# Table of elastic constant C12 and mean nearest-neighbour distance for crystals with the Heusler structure

For 11 crystals with the Heusler structure, elastic constant C12 and mean nearest-neighbour distance as calculated with PET-OMat-S using UPET 0.3.1.

```
crystal	C12 (GPa)	mean nearest-neighbour distance (Å)
Eu2AlHg	26.7	3.34
In2NiSn	66.5	3.06
ScInAg2	76.3	2.94
CuAg2Sn	87.2	2.86
ScInCu2	80.0	2.78
FeRu2Pb	157.2	2.74
FeOs2Sn	182.3	2.71
TiAl2Ni	102.8	2.64
FeNi2Sb	123.5	2.60
CoNi2Sn	162.5	2.57
AlGaNi2	140.9	2.51
```

The largest mean nearest-neighbour distance belongs to Eu2AlHg at 3.34 Å, the smallest mean nearest-neighbour distance to AlGaNi2 at 2.51 Å. Elastic constant C12 tends to fall as mean nearest-neighbour distance rises in this table. Against the trend, FeOs2Sn has a larger mean nearest-neighbour distance than AlGaNi2, 2.71 Å against 2.51 Å, while its elastic constant C12 of 182.3 GPa is higher than the 140.9 GPa of AlGaNi2.